### Calculated mean nearest-neighbour distance and formation energy of crystals of space group Pnma

Calculated values of mean nearest-neighbour distance and formation energy are given below for 11 crystals of space group Pnma. All calculations used PBEsol and were run in the unnamed code.

```
crystal  mean nearest-neighbour distance (Å)  formation energy (eV/atom)
NiGe                                   2.322                       -0.37
ThNi                                   2.725                       -0.42
PtGe                                   2.485                       -0.51
PdGe                                   2.484                       -0.51
ThGa                                   2.838                       -0.53
MnB                                    1.969                       -0.55
MgNi2P                                 2.319                       -0.61
ThPd                                   2.949                       -0.73
RhSi                                   2.408                       -0.89
Sr3SiO                                 2.657                       -1.38
CaZrS3                                 2.571                       -1.82
```

For formation energy, the extremes are NiGe at -0.37 eV/atom and CaZrS3 at -1.82 eV/atom, the former being the highest and the latter the lowest in the table. No clear trend links mean nearest-neighbour distance with formation energy across these crystals.